This table gives calculated values, not measured ones: the transverse speed of sound, elastic constant C12 and minimum direct gap of 8 crystals of space group P4/nmm that contain phosphorus, obtained with PBEsol in VASP.

```
crystal	transverse speed of sound (km/s)	C12 (GPa)	minimum direct gap (eV)
NaSrP	2.1	2	0.30
RbCdP	1.9	14	0.57
KCdP	2.2	15	0.61
SrZnPF	2.8	27	0.80
NaZnP	2.8	19	0.85
LiBeP	4.7	7	1.52
NaMgP	3.4	7	1.62
KMgP	3.2	9	1.79
```

The table shows a tendency for the transverse speed of sound to increase along with the minimum direct gap. The tendency does not hold between KMgP and LiBeP: the minimum direct gap is 1.79 eV for KMgP and 1.52 eV for LiBeP, but the transverse speed of sound is 3.2 km/s for KMgP and 4.7 km/s for LiBeP, so KMgP has the lower transverse speed of sound. KMgP has the largest minimum direct gap in the table, at 1.79 eV, and NaSrP the smallest, at 0.30 eV.